**The defect formation energy and density of states near the Fermi level of hydrogen interstitials**

The table covers 9 hydrogen interstitials. Its columns give the defect formation energy and density of states near the Fermi level, as calculated with PBEsol in Quantum ESPRESSO 7.5.

| crystal | crystal structure | defect | defect formation energy (eV) | DOS within 0.4 eV of the Fermi level (states/eV per atom) |
|---|---|---|---|---|
| ZrTiH2 | Pmmm | H interstitial, cell of 33 atoms | −0.849 | 0.58 |
| HfTiSi2 | Pmc2_1 | H interstitial, cell of 33 atoms | 0.012 | 0.35 |
| IrO2 | rutile | H interstitial, cell of 25 atoms | 0.112 | 0.44 |
| HfCo2Si2 | I4/mmm | H interstitial, cell of 26 atoms | 0.493 | 0.52 |
| ZrHfN2 | P-6m2 | H interstitial, cell of 37 atoms | 0.557 | 0.23 |
| AlNi | CsCl type | H interstitial, cell of 33 atoms | 0.595 | 0.39 |
| TaSiC2 | P3m1 | H interstitial, cell of 37 atoms | 0.739 | 0.29 |
| ReWO6 | P4/mmm | H interstitial, cell of 33 atoms | 1.497 | 0.19 |
| TaNbC2 | R-3m | H interstitial, cell of 29 atoms | 1.622 | 0.31 |

The table shows a tendency. The higher the defect formation energy, the lower the density of states near the Fermi level, in most cases. The H interstitial in HfCo2Si2 goes against this tendency when set beside the H interstitial in HfTiSi2. Its defect formation energy is higher (0.493 eV against 0.012 eV). Its density of states near the Fermi level is higher (0.52 states/eV per atom against 0.35 states/eV per atom). The density of states near the Fermi level ranges from 0.19 states/eV per atom for the H interstitial in ReWO6 to 0.58 states/eV per atom for the H interstitial in ZrTiH2.